A table of crystals of space group R3c with their Debye temperature and elastic constant C11

The table below lists the Debye temperature and elastic constant C11 of 13 crystals of space group R3c, as calculated with PET-OMAD-S in UPET.

```
crystal  elastic Debye temperature (K)  C11 (GPa)
K3SbS3                          208.93         41
In3SbS3                         221.01         80
Na3SbS3                         269.32         54
AlGaS3                          431.67        164
NiBiO3                          340.16        239
LiSbS3                          316.56         76
ScAlO3                          765.74        372
LiNbO3                          576.28        201
InBiS3                          198.88         89
AlGaO3                          764.78        415
AlInO3                          599.10        363
GaInS3                          290.49        137
LiOsO3                          473.91        257
```

- A higher elastic constant C11 is generally accompanied by a higher Debye temperature in this table.
- The tendency does not hold in every case. Compare InBiS3 and Na3SbS3: the former has the higher elastic constant C11 (89 GPa against 54 GPa), but its Debye temperature is lower (198.88 K against 269.32 K).
- The highest elastic constant C11 in the table belongs to AlGaO3 (415 GPa), the lowest to K3SbS3 (41 GPa).
- If we separate the 7 crystals that contain sulfur from the rest, we find a mean elastic constant C11 of 92 GPa for them and of 308 GPa for the others.